We calculated the density and volume per atom of 18 crystals of space group P4mm with SevenNet-l3i5. The calculations used SevenNet. The table gives the results. The mean atomic mass follows directly from the composition. It is not computed.

| crystal | mean atomic mass (u) | density (g/cm³) | volume per atom (Å³) |
|---|---|---|---|
| MgTiO3 | 24.0 | 3.1 | 12.9 |
| Al2NiRu | 53.4 | 6.9 | 12.9 |
| CoNiPtRu3 | 102.7 | 12.7 | 13.4 |
| VNi2PdGe2 | 70.0 | 8.6 | 13.5 |
| CaNb2PbO6 | 52.9 | 6.5 | 13.5 |
| Al3NiPtIr | 87.8 | 10.7 | 13.6 |
| CrInFeCu | 71.6 | 8.2 | 14.5 |
| TiCoAuMo | 99.9 | 11.0 | 15.1 |
| PbZrO3 | 69.3 | 7.6 | 15.2 |
| Zn2Ni2SbAs | 74.1 | 8.0 | 15.4 |
| NaNbSb2O6 | 45.5 | 4.8 | 15.9 |
| TaNb2PO10 | 39.8 | 3.9 | 17.1 |
| TiPbSO2 | 63.8 | 6.2 | 17.2 |
| MnCdFePb | 107.6 | 9.8 | 18.3 |
| SrPd2AsP | 81.3 | 7.0 | 19.3 |
| Au8Sb3As | 168.0 | 13.4 | 20.9 |
| Na2Zn2SbP | 54.9 | 4.2 | 21.9 |
| Ba2CoNiTe4 | 112.8 | 6.4 | 29.5 |

A trend links the two properties. When the density is higher, the mean atomic mass is usually higher as well. VNi2PdGe2 and Ba2CoNiTe4 go against this trend. The density of VNi2PdGe2 is higher (8.6 g/cm³ against 6.4 g/cm³). Yet its mean atomic mass is lower: 70.0 u against 112.8 u. More space per atom makes Ba2CoNiTe4 less dense than VNi2PdGe2. The volume per atom is 29.5 Å³ for Ba2CoNiTe4 and 13.5 Å³ for VNi2PdGe2. This more than offsets the heavier atoms of Ba2CoNiTe4. The highest density in the table belongs to Au8Sb3As (13.4 g/cm³). The lowest density belongs to MgTiO3 (3.1 g/cm³). Whether every crystal here can be made is not settled by these calculations. Some are hypothetical.